The table covers 16 point defects in crystals that contain sulfur. For each one it lists the maximum shift of a host atom and defect formation energy, as calculated in SevenNet 0.13.0 with SevenNet-0.

```
crystal        crystal structure                                                                       defect  max. shift of a host atom (Å)  defect formation energy (eV)
ZnCd3S4                       Cm                            Zn-on-Cd antisite (site 1 of 3), cell of 32 atoms                            0.2                          −0.3
CdS                     wurtzite   S interstitial, −1.6% biaxial strain in the (0001) plane, cell of 37 atoms                            1.1                           2.6
AlGaIn2S6                     R3                            Al-on-In antisite (site 2 of 2), cell of 30 atoms                            0.3                          −1.0
RbLaS2                      R-3m  La-on-Rb antisite, −2% biaxial strain in the (0001) plane, cell of 28 atoms                            0.3                          −0.4
CuS                     P6_3/mmc                                    S vacancy (4-fold site), cell of 35 atoms                            0.7                           1.1
Al2SeS                    Pmn2_1                                           Se-on-S antisite, cell of 32 atoms                            0.1                           0.4
Bi2Sb2Te2SeS3                  –                  Te vacancy (next to 2 Bi and 4 Sb), sheet, cell of 19 atoms                            0.3                           0.9
ZrHf2Te2S4                     –                                   Te-on-Hf antisite, sheet, cell of 36 atoms                            0.2                           4.4
In4TeSeS2                      –             In vacancy (next to 1 In, 1 S and 2 Te), sheet, cell of 31 atoms                            1.1                           1.3
InCuSeS                     Pmm2                                                 Cu vacancy, cell of 31 atoms                            0.1                           0.3
MgZn2BeS4                    R3m                                   Zn vacancy (site 1 of 2), cell of 31 atoms                            0.1                           3.4
CdHgS2                       R3m                                                 Cd vacancy, cell of 27 atoms                            0.2                           3.1
Co5NiS8                    F-43m                   Ni-on-S antisite (next to 3 Co and 1 Ni), cell of 28 atoms                            0.3                           2.0
MnCr2S4                   spinel                                          Mn-on-Cr antisite, cell of 28 atoms                            0.0                           0.5
Ga2Te2S                       Cc                          Ga vacancy (next to 2 S and 2 Te), cell of 39 atoms                            1.2                           1.3
CuRh2S4                   spinel                                                 Cu vacancy, cell of 27 atoms                            0.1                           0.6
```

If we sort the table by defect formation energy, the Te-on-Hf antisite in ZrHf2Te2S4 comes out on top with 4.4 eV and the Al-on-In antisite in AlGaIn2S6 at the bottom with −1.0 eV. For this set of crystals, defect formation energy and maximum shift of a host atom appear to be unrelated. It helps to group the crystals. Those that contain indium, 3 in all, have a mean defect formation energy of 0.2 eV, while the others come to 1.5 eV.

The defect energies assume neutral defects and atoms exchanged with the pure elements.